Comparing outward shift of the neighbours and maximum gap near the Fermi level in silicon vacancies

Each row of the table is one of 18 silicon vacancies, and the columns give the outward shift of the neighbours and maximum gap near the Fermi level. These numbers were not measured but calculated, with PBEsol in Quantum ESPRESSO.

| crystal | crystal structure | defect | mean outward shift of neighbours (Å) | max. gap near the Fermi level (eV) |
|---|---|---|---|---|
| Si | Cmcm | Si vacancy (site 2 of 2), +1% biaxial strain in the (11-20) plane, cell of 31 atoms | 0.420 | 0.5 |
| TiSi5C6 | P3m1 | Si vacancy (site 2 of 5), cell of 47 atoms | 0.319 | 0.4 |
| Si2CN4 | Aea2 | Si vacancy, cell of 27 atoms | 0.200 | 3.7 |
| HfSi4GeN8 | I-4 | Si vacancy, cell of 27 atoms | 0.199 | 1.8 |
| Si5Ge | C2/m | Si vacancy (site 3 of 5), cell of 23 atoms | 0.179 | 0.4 |
| Al2SiO5 | P-1 | Si vacancy (site 1 of 2), cell of 31 atoms | 0.163 | 4.4 |
| Si3Ge3N8 | C2 | Si vacancy (site 2 of 2), cell of 27 atoms | 0.147 | 2.1 |
| Si3N4 | I-43d | Si vacancy, cell of 27 atoms | 0.122 | 3.3 |
| SrCaSi | Pnma | Si vacancy, cell of 23 atoms | 0.057 | 0.3 |
| ZrHfSi2O8 | I-4m2 | Si vacancy (site 2 of 2), cell of 35 atoms | 0.050 | 3.8 |
| ZrSi3O8 | P3 | Si vacancy (site 3 of 3), cell of 35 atoms | 0.008 | 3.3 |
| TiSiO4 | F-43m | Si vacancy, cell of 23 atoms | -0.052 | 3.6 |
| Si2GeO6 | C2 | Si vacancy, cell of 35 atoms | -0.089 | 2.8 |
| YScSi2O7 | C2 | Si vacancy, cell of 32 atoms | -0.091 | 2.9 |
| ZrSi5N8 | I-4 | Si vacancy (site 1 of 2), cell of 27 atoms | -0.109 | 1.0 |
| Si3GeO8 | C2 | Si vacancy (site 1 of 2), cell of 23 atoms | -0.224 | 2.7 |
| TiSi2O6 | C222 | Si vacancy, cell of 35 atoms | -0.295 | 2.6 |
| HfTiSi2O8 | P3 | Si vacancy (site 2 of 2), cell of 35 atoms | -0.444 | 2.3 |

The crystal with the largest maximum gap near the Fermi level is the Si vacancy in Al2SiO5 (4.4 eV), and the one with the smallest maximum gap near the Fermi level is the Si vacancy in SrCaSi (0.3 eV). It is natural to ask whether the maximum gap near the Fermi level and the outward shift of the neighbours are linked. For the crystals in this table, there is no clear sign that they are. The 9 crystals that contain oxygen have a mean maximum gap near the Fermi level of 3.2 eV, while the rest have a mean of 1.5 eV.